Data for films that contain selenium: surface energy and mean nearest-neighbour distance

For 11 films that contain selenium, the surface energy and mean nearest-neighbour distance were calculated with SevenNet-l3i5, using SevenNet 0.13.0. The values are given in the table below.

| crystal | crystal structure | film | surface energy (J/m²) | mean nearest-neighbour distance (Å) |
|---|---|---|---|---|
| Hg3TeSe2(010) | Imm2 | 6.8 Å | 0.15 | 2.6933 |
| Pb2SeS(100) | P4/nmm | 4.3 Å | 0.15 | 2.7929 |
| Sn2TeSe(11-20) | R-3m | 8.6 Å | 0.18 | 2.8558 |
| Mg2Cd3Te4Se(010) | Cm | 9.2 Å | 0.24 | 2.7174 |
| Zn4HgTeSe4(100) | Imm2 | 6.3 Å | 0.29 | 2.4900 |
| Zn2SeS(11-20) | R3m | 3.9 Å | 0.30 | 2.3087 |
| Ba2Bi2Se3O2(010) | C2/m | 4.2 Å | 0.31 | 2.3920 |
| CoSe(11-20) | NiAs type | 5.3 Å | 0.46 | 2.3063 |
| Cd5Se4S(100) | Immm | 5.9 Å | 0.59 | 2.7583 |
| Mg3SeO2(11-20) | P-3m1 | 5.0 Å | 0.71 | 2.1881 |
| FeSe2(010) | Pnnm | 5.8 Å | 0.82 | 2.3603 |

As a rule, the crystals with the higher surface energy are those with the smaller mean nearest-neighbour distance. An exception is found in Cd5Se4S(100) and Zn4HgTeSe4(100): Cd5Se4S(100) has the higher surface energy of the two (0.59 J/m² against 0.29 J/m²), yet its mean nearest-neighbour distance is larger than that of Zn4HgTeSe4(100) (2.7583 Å against 2.4900 Å). Averaged over the 4 crystals that contain tellurium, the surface energy is 0.21 J/m², and averaged over the others, 0.48 J/m².